This table lists 6 crystals of space group R3c that contain oxygen with their band gap and net spin moment per atom. All values were calculated with LDA in Quantum ESPRESSO 7.5. The geometries come from an earlier relaxation with PBEsol.

| crystal | band gap (eV) | net moment per atom (μB) |
|---|---|---|
| CrSbO3 | 1.268 | 0.00 |
| BiFeO3 | 0.767 | 0.00 |
| TiAlO3 | 0.000 | 0.20 |
| TiFeO3 | 0.000 | 0.80 |
| MnSnO3 | 0.000 | 0.99 |
| HfMnO3 | 1.343 | 1.00 |

Knowing the net spin moment per atom of a crystal here says little about its band gap.

The band gaps here come from LDA, which usually gives smaller values than are measured.